**Calculated formation energy, volume per atom and elastic constant C12 of crystals that contain lithium**

The following table summarizes the formation energy, volume per atom and elastic constant C12 calculated for 6 crystals that contain lithium, where every calculation used r2SCAN+D3(BJ) in the unnamed plane-wave code.

```
crystal                formation energy (eV/atom)  volume per atom (Å³)  C12 (GPa)
LiMgBi (half-Heusler)                      -0.339                  22.3         32
LiCuS (half-Heusler)                       -0.899                  13.7         53
LiWO3 (R-3c)                               -2.295                  10.3         61
Sr3LiSbO6 (R-3c)                           -2.683                  13.9         79
Sr3LiNbO6 (R-3c)                           -3.063                  13.9         84
Sr3LiTaO6 (R-3c)                           -3.133                  13.9         85
```

Of all entries, Sr3LiTaO6 shows the highest elastic constant C12, 85 GPa, and LiMgBi the lowest, 32 GPa. Ranked by formation energy, the crystals stand in precisely the opposite order to the one they take when ranked by elastic constant C12. A mean elastic constant C12 of 83 GPa is found for the 3 crystals that contain strontium, against 49 GPa for the remaining crystals. Some of these crystals exist only on paper, and calculations of this kind cannot show whether all of them can be made.